## Results for crystals of two elements, net spin moments per atom

Here are calculated values for 10 crystals of two elements, covering net spin moments per atom, obtained with WC using SIESTA. The geometries used here come from an earlier relaxation with PBE. The mean atomic mass in the table is not a calculated result but follows directly from the formula.

| crystal | structure | net moment per atom (μB) | mean atomic mass (u) |
|---|---|---|---|
| CrTe | NiAs type | 1.964 | 89.8 |
| Mn5Ge3 | P6_3/mcm | 1.704 | 61.6 |
| Fe3Ni4 | C2/m | 1.510 | 57.5 |
| Cr2O3 | R-3c | 1.200 | 30.4 |
| CrGa4 | Immm | 0.643 | 66.2 |
| VF3 | R-3c | 0.500 | 27.0 |
| V2O3 | R-3c | 0.455 | 30.0 |
| CoSn | NiAs type | 0.383 | 88.8 |
| Ni3Cu | Cu3Au type | 0.382 | 59.9 |
| Zn3Co | P4_2/mnm | 0.000 | 63.8 |

The net spin moment per atom spans from 0.000 μB for Zn3Co up to 1.964 μB for CrTe. There is no obvious connection between the mean atomic mass and the net spin moment per atom across these crystals. CrTe and CoSn are close in mean atomic mass (89.8 u compared with 88.8 u) while their net spin moment per atom values, 1.964 μB and 0.383 μB, are well apart.